# Calculated change in volume per atom and distance to the site's neighbours for point defects in crystals that contain germanium

Below you find the change in volume per atom and distance to the site's neighbours of 10 point defects in crystals that contain germanium. None of these values were measured. They were calculated with PBE+D3(BJ) in VASP.

| crystal | crystal structure | defect | change in volume (%) | mean distance to neighbours (Å) |
|---|---|---|---|---|
| Ni11Ge2Te4 | P4mm | 25% S | -3.963 | 2.200 |
| GeP | C2/m | Si-doped, cell of 36 atoms | -0.483 | 2.331 |
| Ge | P6_3/mmc | 3.12% Ga | -0.396 | 2.444 |
| GaGeTe | R-3m | 25% As | -4.807 | 2.465 |
| GeSnSe3S | P3m1 | Ta-doped, −1.6% biaxial strain in the (0001) plane, cell of 24 atoms | -0.455 | 2.534 |
| ZrGeSeS3 | P3m1 | 16.7% P | -2.281 | 2.619 |
| GeSn3Se8 | P-3m1 | Ga-doped, cell of 36 atoms | -2.529 | 2.619 |
| LaAuGe | P6_3mc | 25% Al | 0.733 | 2.620 |
| Mg2Ge | antifluorite | In-doped, cell of 24 atoms | 1.141 | 2.796 |
| GeSn4Se5S5 | P3m1 | 25% Bi | 0.984 | 2.841 |

The change in volume per atom is largest for In-doped Mg2Ge. Its value is 1.141 %. The change in volume per atom is smallest for GaGeTe with 25% As. Its value is -4.807 %. The distance to the site's neighbours and the change in volume per atom tend to move together. Where the distance to the site's neighbours is larger, the change in volume per atom is usually larger too. A few crystals may not follow this. The trend has exceptions, and Ga-doped GeSn3Se8 and Ge with 3.12% Ga are one example. Ga-doped GeSn3Se8 has a larger distance to the site's neighbours than Ge with 3.12% Ga (2.619 Å versus 2.444 Å). Still, the change in volume per atom of Ga-doped GeSn3Se8 is smaller (-2.529 % versus -0.396 %). The same kind of exception appears with GaGeTe with 25% As and Si-doped GeP. With 2.465 Å, GaGeTe with 25% As has the larger distance to the site's neighbours of the two, since Si-doped GeP has 2.331 Å. Its change in volume per atom, however, is smaller. It is -4.807 % for GaGeTe with 25% As and -0.483 % for Si-doped GeP. Look at Ge with 3.12% Ga and GaGeTe with 25% As. They nearly share the same distance to the site's neighbours: 2.444 Å against 2.465 Å. But the change in volume per atom of Ge with 3.12% Ga is -0.396 %, while that of GaGeTe with 25% As is -4.807 %.